# Calculated density, elastic constant C13 and Poisson's ratio of crystals that contain cadmium

This step of the workflow collects the density, elastic constant C13 and Poisson's ratio of 10 crystals that contain cadmium, each calculated with PET-OMAD-S using UPET 0.3.1.

```
crystal    structure  density (g/cm³)  C13 (GPa)  Poisson's ratio
Zn4CdS5          R3m            4.379         44           0.3216
Cd4TeSe2S      P-42m            5.556         44           0.3652
CdSnAs2        I-42d            5.649         43           0.3023
Zn2CdO3         P3m1            6.155         95           0.3909
CdHgS2          P3m1            6.256         43           0.3845
ZnCdO2         P-4m2            6.311        114           0.3992
Cd2HgSe3        P3m1            6.464         37           0.3727
CdO         wurtzite            6.590         93           0.4387
Cd5Te4Se      I4/mmm            7.318         28           0.3190
CdPt2Sn        P-6m2           12.967         94           0.3982
```

Looking at the Poisson's ratio column, CdO comes out on top with 0.4387 and CdSnAs2 at the bottom with 0.3023. Across most of the table, the crystals with a higher Poisson's ratio are also the ones with a higher elastic constant C13. Zn4CdS5 and CdHgS2 are one counterexample. The Poisson's ratio of CdHgS2 (0.3845) is higher than that of Zn4CdS5 (0.3216), but the elastic constant C13 of CdHgS2 (43 GPa) is lower than that of Zn4CdS5 (44 GPa). A further exception concerns CdO and Zn2CdO3. CdO has the higher Poisson's ratio of the two (0.4387 against 0.3909), yet its elastic constant C13 of 93 GPa is lower than the 95 GPa of Zn2CdO3.